### Table of density, volume per atom, band gap and maximum zone-centre phonon frequency without LO shift for crystals that contain scandium

We calculated the density, volume per atom, band gap and maximum zone-centre phonon frequency without LO shift of 8 crystals that contain scandium with AM05, using SIESTA. The table collects the results.

```json
[
  {"crystal": "YSc2N3 (I4/mmm)", "density (g/cm³)": 4.946, "volume per atom (Å³)": 12.357, "band gap (eV)": 0.00, "max. phonon at Γ, no LO shift (cm⁻¹)": 590},
  {"crystal": "YSc2InN4 (I4/mmm)", "density (g/cm³)": 5.807, "volume per atom (Å³)": 12.498, "band gap (eV)": 0.57, "max. phonon at Γ, no LO shift (cm⁻¹)": 543},
  {"crystal": "ScNi2 (cubic Laves)", "density (g/cm³)": 6.861, "volume per atom (Å³)": 13.097, "band gap (eV)": 0.00, "max. phonon at Γ, no LO shift (cm⁻¹)": 378},
  {"crystal": "ScN (rock salt)", "density (g/cm³)": 4.372, "volume per atom (Å³)": 11.197, "band gap (eV)": 0.00, "max. phonon at Γ, no LO shift (cm⁻¹)": 306},
  {"crystal": "ScNiSb (half-Heusler)", "density (g/cm³)": 6.864, "volume per atom (Å³)": 18.177, "band gap (eV)": 0.34, "max. phonon at Γ, no LO shift (cm⁻¹)": 259},
  {"crystal": "NaLiSc2Te4 (P4/mmm)", "density (g/cm³)": 5.047, "volume per atom (Å³)": 25.922, "band gap (eV)": 0.00, "max. phonon at Γ, no LO shift (cm⁻¹)": 255},
  {"crystal": "NaSc2AgTe4 (P4/mmm)", "density (g/cm³)": 5.828, "volume per atom (Å³)": 26.039, "band gap (eV)": 0.00, "max. phonon at Γ, no LO shift (cm⁻¹)": 245},
  {"crystal": "ScCu (CsCl type)", "density (g/cm³)": 5.521, "volume per atom (Å³)": 16.316, "band gap (eV)": 0.00, "max. phonon at Γ, no LO shift (cm⁻¹)": 195}
]
```

Crystals with a larger volume per atom mostly have a lower maximum zone-centre phonon frequency without LO shift. ScN and YSc2InN4 are one counterexample. The volume per atom of YSc2InN4 (12.498 Å³) is larger than that of ScN (11.197 Å³), but the maximum zone-centre phonon frequency without LO shift of YSc2InN4 (543 cm⁻¹) is higher than that of ScN (306 cm⁻¹). The maximum zone-centre phonon frequency without LO shift ranges from 195 cm⁻¹ for ScCu up to 590 cm⁻¹ for YSc2N3.